Computed change in volume per atom, distance to the site's neighbours and maximum gap near the Fermi level for a set of point defects in crystals that contain molybdenum

For 8 point defects in crystals that contain molybdenum, the change in volume per atom, distance to the site's neighbours and maximum gap near the Fermi level were computed with PBE+D3(BJ). The program used was GPAW. The table summarises the results.

```
crystal,crystal structure,defect,change in volume (%),mean distance to neighbours (Å),max. gap near the Fermi level (eV)
WMo3SeS7,P3m1,11.1% Re,-0.360,2.38,0.24
WMoSeS3,P3m1,8.33% P,-0.929,2.43,0.33
WMoTe2S2,P-6m2,"Nb-doped, cell of 24 atoms",0.089,2.47,0.38
MoSe2,P6_3/mmc,"6.25% P, −3% biaxial strain in the (0001) plane",-1.834,2.39,0.39
WMoSe2S2,P3m1,"Nb-doped, cell of 24 atoms",-0.649,2.50,0.41
MoS2,P6_3/mmc,"Cl-doped, +1.5% biaxial strain in the (0001) plane, cell of 24 atoms",0.048,2.52,0.42
WMoS4,R3m,"In-doped, cell of 24 atoms",2.977,2.54,0.56
WMoSe4,P-6m2,"Nb-doped, −1.2% biaxial strain in the (0001) plane, cell of 24 atoms",-0.453,2.55,0.73
```

When we compare distance to the site's neighbours and maximum gap near the Fermi level, we find that the two tend to rise together: a larger distance to the site's neighbours mostly goes with a larger maximum gap near the Fermi level. Not every crystal fits this picture. For WMoSeS3 with 8.33% P the distance to the site's neighbours is 2.43 Å, which is larger than the 2.39 Å of MoSe2 with 6.25% P, but for MoSe2 with 6.25% P the maximum gap near the Fermi level is 0.39 eV, and that of WMoSeS3 with 8.33% P, 0.33 eV, is smaller. Of the crystals in the table, Nb-doped WMoSe4 has the largest distance to the site's neighbours, 2.55 Å, and WMo3SeS7 with 11.1% Re has the smallest, 2.38 Å.